# Results table: maximum gap near the Fermi level, maximum atomic spin moment and change in volume per atom of sulfur-doped crystals that contain chlorine

Below are 6 sulfur-doped crystals that contain chlorine with their maximum gap near the Fermi level, maximum atomic spin moment and change in volume per atom, as calculated using the unnamed code with PBE.

| crystal | crystal structure | defect | max. gap near the Fermi level (eV) | max. spin moment of an atom (μB) | change in volume (%) |
|---|---|---|---|---|---|
| BaSrCa2N2Cl2 | R3m | S-doped, cell of 32 atoms | 1.85 | 0.29 | −0.29 |
| Cs2PtCl6 | Fm-3m | S-doped, cell of 36 atoms | 0.93 | 0.46 | 0.11 |
| NaLiBrCl | R3m | S-doped, −1.5% biaxial strain in the (0001) plane, cell of 28 atoms | 3.87 | 0.50 | 0.20 |
| LaClO | P4/nmm | S-doped, cell of 48 atoms | 3.06 | 0.62 | 0.21 |
| Pb2BrClF2 | P4mm | S-doped, cell of 24 atoms | 2.18 | 0.69 | 0.21 |
| KCl | rock salt | S-doped, cell of 32 atoms | 3.89 | 0.77 | 0.50 |

Of all entries, S-doped KCl has the largest maximum gap near the Fermi level at 3.89 eV, while S-doped Cs2PtCl6 has the smallest at 0.93 eV. Where change in volume per atom is larger, maximum gap near the Fermi level is usually larger too. One exception: S-doped Pb2BrClF2 has the larger change in volume per atom (0.21 % against 0.20 % for S-doped NaLiBrCl), yet its maximum gap near the Fermi level (2.18 eV) is smaller than that of S-doped NaLiBrCl (3.87 eV).